Calculated formation energy and volume per atom of crystals that contain antimony

The table below gives the calculated formation energy and volume per atom of 13 crystals that contain antimony, obtained with PBE+U in VASP 6.6.1. Note on the columns: the mean atomic mass is taken from the formula, not calculated.

| crystal | mean atomic mass (u) | formation energy (eV/atom) | volume per atom (Å³) |
|---|---|---|---|
| EuAu4Sb12 (Im-3) | 141 | -0.114 | 28.6 |
| Co4Sb2O9 (P-3c1) | 42 | -1.596 | 11.2 |
| Ba5Co2SbO10 (P1) | 60 | -2.437 | 17.2 |
| KEuSb3 (Fddd) | 111 | -0.536 | 34.7 |
| Eu2Zn5Sb (Cmcm) | 94 | -0.411 | 22.4 |
| V3Cu4SbO8 (C2/m) | 41 | -1.650 | 13.0 |
| Eu3Ni3Sb4 (I-43d) | 112 | -0.534 | 23.5 |
| LiFeSb2O7 (C2) | 38 | -1.817 | 13.4 |
| RbV2SbO7 (P2/c) | 38 | -2.232 | 14.3 |
| VMn6SbO12 (C2/m) | 35 | -1.943 | 10.9 |
| Mn4TlSbO9 (C2/m) | 46 | -1.674 | 14.0 |
| V3SbF12 (Im-3m) | 31 | -3.024 | 16.8 |
| MnCr2SbO6 (R3) | 38 | -2.054 | 11.6 |

In most cases a crystal with a larger volume per atom also has a higher mean atomic mass. Not every pair fits. V3SbF12 has a volume per atom of 16.8 Å³ and Co4Sb2O9 one of 11.2 Å³, yet the mean atomic mass of V3SbF12 (31 u) is lower than that of Co4Sb2O9 (42 u).

The 4 crystals that contain europium have a mean volume per atom of 27.3 Å³, against 13.6 Å³ for the rest. At the top end, KEuSb3 reaches a volume per atom of 34.7 Å³, and at the bottom end VMn6SbO12 has 10.9 Å³.